## Results for crystals that contain yttrium: electronic permittivity, minimum direct gap and volume per atom

The table lists the electronic permittivity, minimum direct gap and volume per atom of 12 crystals that contain yttrium, calculated with r2SCAN in the unnamed code.

```
crystal,electronic relative permittivity,minimum direct gap (eV),volume per atom (Å³)
Y2Si2Se7 (C2/m),6.9,1.4,28.395
Na3Y3Se5S (Cm),5.3,2.8,25.102
Y2Si2S7 (C2/m),5.4,2.3,24.474
Y2S3 (P-3m1),6.3,2.5,23.505
YScCO (P6_3mc),7.7,1.6,15.398
LiYO2 (P6_3/mmc),3.2,3.9,15.027
Y2ScCu3O6 (C2/m),4.9,2.8,14.405
YTaO4 (Cmc2_1),4.4,4.4,13.109
YAl2N3 (P3m1),5.5,3.1,12.801
YNbO4 (C2/c),4.5,4.3,12.307
Y2Sc2Ga2InN7 (Imm2),8.6,1.6,12.002
YGaO3 (R-3c),4.3,4.9,10.955
```

At the top of the range in electronic permittivity stood Y2Sc2Ga2InN7 with 8.6, and at the bottom LiYO2 with 3.2. Crystals with a higher electronic permittivity mostly had a smaller minimum direct gap. This did not hold for YTaO4 and LiYO2. YTaO4 had a higher electronic permittivity (4.4, against 3.2 for LiYO2), and yet its minimum direct gap was larger: 4.4 eV against 3.9 eV.